### Crystals that contain ruthenium and their Grüneisen parameter, elastic constant C13 and elastic constant C33

Below are Grüneisen parameter, elastic constant C13 and elastic constant C33 of 10 crystals that contain ruthenium, calculated with PBEsol using VASP.

| crystal | structure | Grüneisen parameter at 300 K | C13 (GPa) | C33 (GPa) |
|---|---|---|---|---|
| GaRu | CsCl type | 2.383 | 145.8 | 399.15 |
| RuMo | WC type | 2.332 | 178.2 | 577.38 |
| YRu3B2 | P6/mmm | 2.008 | 151.5 | 427.01 |
| Al3Cu2Ru | P4/mmm | 1.976 | 109.3 | 227.67 |
| Ti2AlRu | P4/mmm | 1.893 | 141.9 | 180.40 |
| AlRu | CsCl type | 1.828 | 131.2 | 402.48 |
| Al3NiRhRu | P4mm | 1.821 | 128.8 | 353.78 |
| Al2Ru | I4/mmm | 1.716 | 117.3 | 287.94 |
| CaRu2As2 | I4/mmm | 1.649 | 65.3 | 148.68 |
| CaRu2Ge2 | I4/mmm | 1.372 | 92.7 | 163.33 |

On the whole, Grüneisen parameter follows elastic constant C13: where the elastic constant C13 is higher, the Grüneisen parameter tends to be larger. The trend does not hold for AlRu and Al3Cu2Ru. Although the elastic constant C13 of AlRu is higher (131.2 GPa versus 109.3 GPa), its Grüneisen parameter is smaller (1.828 versus 1.976). The Grüneisen parameter is largest for GaRu and smallest for CaRu2Ge2, at 2.383 and 1.372 respectively.